# Computed surface energy and mean nearest-neighbour distance for films with (11-20) faces

Below are 15 films with (11-20) faces. The surface energy and mean nearest-neighbour distance in the table come from MACE-MPA-0 calculations run in MACE.

```
crystal          crystal structure    film  surface energy (J/m²)  mean nearest-neighbour distance (Å)
Al2PN(11-20)                  P3m1   6.9 Å                    0.6                               1.9692
La2SeO2(11-20)               P-3m1   8.1 Å                    0.8                               2.4550
MgCdSe2(11-20)                R-3m   5.9 Å                    0.5                               2.7299
AlInCO(11-20)                 P3m1   6.8 Å                    0.9                               1.9547
Ti3NbCN3(11-20)                R3m   7.6 Å                    2.5                               2.0480
Li2Ag(11-20)                   R3m   7.4 Å                    0.6                               2.7042
KLuF4(11-20)                  R-3m   5.8 Å                    0.3                               2.2013
Ti(11-20)                      hcp   7.2 Å                    1.8                               2.7824
ZnSnN2(11-20)                  R3m  10.2 Å                    1.0                               2.0280
ZnCuO2(11-20)                 P3m1   4.8 Å                    0.7                               1.8992
CoRh(11-20)                   R-3m   9.1 Å                    2.3                               2.5291
FePd(11-20)                   R-3m   9.5 Å                    1.7                               2.5937
ZnTe(11-20)                 P6_422   7.8 Å                    0.4                               2.6228
PtSn(11-20)              NiAs type   8.2 Å                    0.9                               2.7199
TiAlN2(11-20)                 R-3m   5.8 Å                    2.2                               1.9634
```

Ti3NbCN3(11-20) has the highest surface energy in the table at 2.5 J/m², and KLuF4(11-20) the lowest surface energy at 0.3 J/m². For this set, knowing the surface energy tells you little about the mean nearest-neighbour distance. Split the table into the 3 crystals that contain titanium and the others: the mean surface energy is 2.2 J/m² for the first group and 0.9 J/m² for the second.